Calculated maximum zone-centre phonon frequency without LO shift, mean nearest-neighbour distance and formation energy for crystals of space group Pm

We calculated the maximum zone-centre phonon frequency without LO shift, mean nearest-neighbour distance and formation energy of 19 crystals of space group Pm with SevenNet-l3i5+D3(BJ), using SevenNet. The results are summarized in the table.

```
crystal      max. phonon at Γ, no LO shift (cm⁻¹)  mean nearest-neighbour distance (Å)  formation energy (eV/atom)
Bi2Sb2Te5Se                                 166.7                                2.958                      -0.218
BiSb3Te4Se2                                 173.5                                2.947                      -0.213
In4Se3S                                     262.5                                2.610                      -0.515
GaIn3Se3S                                   280.7                                2.534                      -0.522
Ga8Te3Se3S2                                 282.1                                2.459                      -0.487
Ga4Se3S                                     298.5                                2.421                      -0.602
GaInSeS                                     301.6                                2.483                      -0.578
Sn4SeS7                                     331.2                                2.591                      -0.514
WMoSe2S2                                    411.4                                2.449                      -0.801
WMo3S8                                      458.0                                2.401                      -1.005
ZnSn5O6                                     477.6                                2.154                      -1.301
ZrHfSeS5                                    504.6                                2.377                      -1.312
LuNbS6                                      515.1                                2.319                      -1.128
La2Sc2N3F3                                  663.0                                2.221                      -2.582
Ge3Sn3N8                                    836.2                                1.902                       0.035
Si2GeSnO8                                   895.3                                1.839                      -2.136
ZrSi4GeN8                                  1032.1                                1.761                      -0.989
KNaH2O2                                    3721.3                                1.468                      -1.357
CsNaH2O2                                   3723.5                                1.504                      -1.299
```

Crystals with a higher formation energy tend to have a larger mean nearest-neighbour distance as well. For Ge3Sn3N8 and GaInSeS, the relation is reversed. The formation energy of Ge3Sn3N8 is higher (0.035 eV/atom against -0.578 eV/atom), but its mean nearest-neighbour distance is smaller (1.902 Å against 2.483 Å).